## Crystals of 5 elements: band gaps

The table lists the band gaps of 11 crystals of 5 elements, calculated with TASK in GPAW. All structures had first been relaxed, using r2SCAN. The formula alone fixes the mean atomic mass, so it is not a result of the calculations. The calculations do not settle whether these crystals can be made, and some of them have never existed outside paper.

| crystal | structure | band gap (eV) | mean atomic mass (u) |
|---|---|---|---|
| ZrSi2Ge4SnO16 | Cm | 3.65 | 34 |
| AlAgSiTeSe3 | P1 | 2.86 | 75 |
| MgCdGeSnO6 | R3 | 3.07 | 42 |
| In2CdSnAs2P2 | Fmm2 | 1.02 | 84 |
| Cu4Hg2GeSnS8 | Amm2 | 0.51 | 69 |
| BaSr3Ca2Mo2O12 | P-4m2 | 2.85 | 43 |
| Zn2Ge2SbAsP2 | P1 | 1.19 | 67 |
| Mg2ZnCd2Se2S3 | Cm | 3.22 | 59 |
| Ba3SrCa2Mo2O12 | P-4m2 | 2.86 | 48 |
| BaSrCaWO6 | I-4 | 4.03 | 54 |
| GaAgHg2Se3S | Cm | 0.76 | 106 |

The band gap is largest for BaSrCaWO6 and smallest for Cu4Hg2GeSnS8, at 4.03 eV and 0.51 eV. In most cases, the crystals with the higher mean atomic mass have the smaller band gap. Mg2ZnCd2Se2S3 and BaSr3Ca2Mo2O12 run against this: Mg2ZnCd2Se2S3 has the higher mean atomic mass (59 u against 43 u), yet its band gap is larger (3.22 eV against 2.85 eV). The 5 crystals that contain oxygen have a mean band gap of 3.29 eV, the others one of 1.59 eV.